We consider 12 crystals of space group P3m1 that contain carbon. Their lattice parameter a, maximum zone-centre phonon frequency without LO shift, density and formation energy were calculated at the PET-OMat-S level with UPET 0.3.1 and are listed in the table.

| crystal | a (Å) | max. phonon at Γ, no LO shift (cm⁻¹) | density (g/cm³) | formation energy (eV/atom) |
|---|---|---|---|---|
| SiC3 | 2.83 | 1083.77 | 3.246 | 0.443 |
| ZrSi2SnC2 | 3.25 | 863.50 | 5.042 | 0.276 |
| VGaC2 | 3.32 | 823.44 | 4.915 | 0.397 |
| MoSnPbC | 3.33 | 761.68 | 8.333 | 0.884 |
| TiCrSiC3 | 3.18 | 752.47 | 3.926 | 0.089 |
| ZrVSnC | 3.33 | 704.30 | 5.809 | 0.774 |
| Ti5TaC4 | 3.09 | 665.73 | 6.200 | −0.689 |
| Ti3Nb5C4 | 3.09 | 646.09 | 6.642 | −0.490 |
| TiTa3C2 | 3.10 | 629.28 | 12.367 | −0.638 |
| Zr3Ta3C4 | 3.24 | 619.70 | 9.821 | −0.572 |
| Zr3Nb3C4 | 3.26 | 600.82 | 6.757 | −0.555 |
| PtSnPb4C4 | 3.74 | 527.49 | 9.786 | 1.111 |

In general, the density is lower where the maximum zone-centre phonon frequency without LO shift is higher, with some exceptions. Compared with Ti5TaC4, MoSnPbC has a higher maximum zone-centre phonon frequency without LO shift (761.68 cm⁻¹ versus 665.73 cm⁻¹) but a density that is higher (8.333 g/cm³ versus 6.200 g/cm³), contrary to the general tendency. MoSnPbC and TiCrSiC3 have nearly the same maximum zone-centre phonon frequency without LO shift, 761.68 cm⁻¹ and 752.47 cm⁻¹, but clearly different densities, 8.333 g/cm³ and 3.926 g/cm³.